# Electronic permittivity and isotopically pure lattice thermal conductivity at 300 K of crystals of space group I4_1/amd

For each of 6 crystals of space group I4_1/amd, the following table gives the electronic permittivity and isotopically pure lattice thermal conductivity at 300 K as calculated with PBEsol in Quantum ESPRESSO.

```json
[
  {"crystal": "SiO2", "electronic relative permittivity": 3.235, "lattice thermal conductivity at 300 K, single isotopes (W/(m K))": 84.78},
  {"crystal": "GeO2", "electronic relative permittivity": 4.058, "lattice thermal conductivity at 300 K, single isotopes (W/(m K))": 32.26},
  {"crystal": "HfO2", "electronic relative permittivity": 4.058, "lattice thermal conductivity at 300 K, single isotopes (W/(m K))": 16.08},
  {"crystal": "ScInN2", "electronic relative permittivity": 9.489, "lattice thermal conductivity at 300 K, single isotopes (W/(m K))": 11.89},
  {"crystal": "ZrO2", "electronic relative permittivity": 4.471, "lattice thermal conductivity at 300 K, single isotopes (W/(m K))": 11.84},
  {"crystal": "YInN2", "electronic relative permittivity": 9.346, "lattice thermal conductivity at 300 K, single isotopes (W/(m K))": 8.54}
]
```

Of all entries, YInN2 has the lowest isotopically pure lattice thermal conductivity at 300 K at 8.54 W/(m K), whereas SiO2 reaches 84.78 W/(m K), the highest isotopically pure lattice thermal conductivity at 300 K listed. Moving to entries with a higher isotopically pure lattice thermal conductivity at 300 K, one usually finds that the electronic permittivity is lower. This does not hold for ScInN2 compared with ZrO2. With a higher isotopically pure lattice thermal conductivity at 300 K, 11.89 W/(m K) versus 11.84 W/(m K), ScInN2 nonetheless has a higher electronic permittivity, 9.489 versus 4.471. Close agreement in isotopically pure lattice thermal conductivity at 300 K between ScInN2 (11.89 W/(m K)) and ZrO2 (11.84 W/(m K)) is not matched by their electronic permittivity, which is 9.489 and 4.471.